**Calculated birefringence and refractive index of crystals that contain titanium**

For 13 crystals that contain titanium, the birefringence and refractive index were calculated with Quantum ESPRESSO at the PBE level and are given in the table.

```
crystal           structure  birefringence, extraordinary less ordinary index  long-wavelength refractive index
HfTiO4              P-42_1m                                             0.146                              2.44
TiO2                  Fd-3m                                             0.000                              1.78
TiO2                 P6_222                                             0.037                              1.91
ZrTiO4              P-42_1m                                             0.161                              2.50
TiO2               P4_2/nmc                                            -0.479                              2.78
BaTiO3     cubic perovskite                                             0.000                              2.59
TiSnPb2O6               R3m                                            -0.040                              2.58
Rb2TiCl6              Fm-3m                                             0.000                              1.75
BaTiO3                  R3m                                            -0.144                              2.35
TiSiO4                F-43m                                             0.000                              1.61
TiGeO4                F-43m                                             0.000                              1.63
TiSiO4                 P321                                            -0.003                              1.65
Ba2TiSnO6             Fm-3m                                             0.000                              2.31
```

ZrTiO4 has the highest birefringence (0.161) and TiO2 (P4_2/nmc) the lowest (-0.479). A clear trend of the birefringence with the refractive index is not found for these crystals.